Below are density and volume per atom of 7 crystals that contain titanium, calculated with PET-OMat-S using UPET 0.3.1. Mean atomic masses come straight from the formulas, not from the calculations.

```
crystal             density (g/cm³)  mean atomic mass (u)  volume per atom (Å³)
TiSnO4 (P6_3)                   2.5                    38                  25.5
ZrTi3O8 (Pm)                    2.8                    30                  18.1
Ti2NbRu3 (P4/mmm)               9.0                    82                  15.1
TiV2 (cubic Laves)              5.5                    50                  15.0
ZrTi7N4 (Amm2)                  5.2                    40                  12.9
ZrHf2TiN4 (Cmmm)               10.1                    69                  11.3
TiTaC2 (Fd-3m)                  9.8                    63                  10.7
```

The volume per atom is largest for TiSnO4 and smallest for TiTaC2, at 25.5 Å³ and 10.7 Å³ respectively. Crystals with a higher density mostly have a smaller volume per atom. The trend does not hold for Ti2NbRu3 and ZrTi7N4. Although the density of Ti2NbRu3 is higher (9.0 g/cm³ versus 5.2 g/cm³), its volume per atom is larger (15.1 Å³ versus 12.9 Å³). Although the atoms of Ti2NbRu3 take up more room than those of ZrTi7N4, their average mass is 82 u against 40 u. Since density is mean atomic mass divided by volume per atom, this difference in mass is what makes Ti2NbRu3 the denser crystal.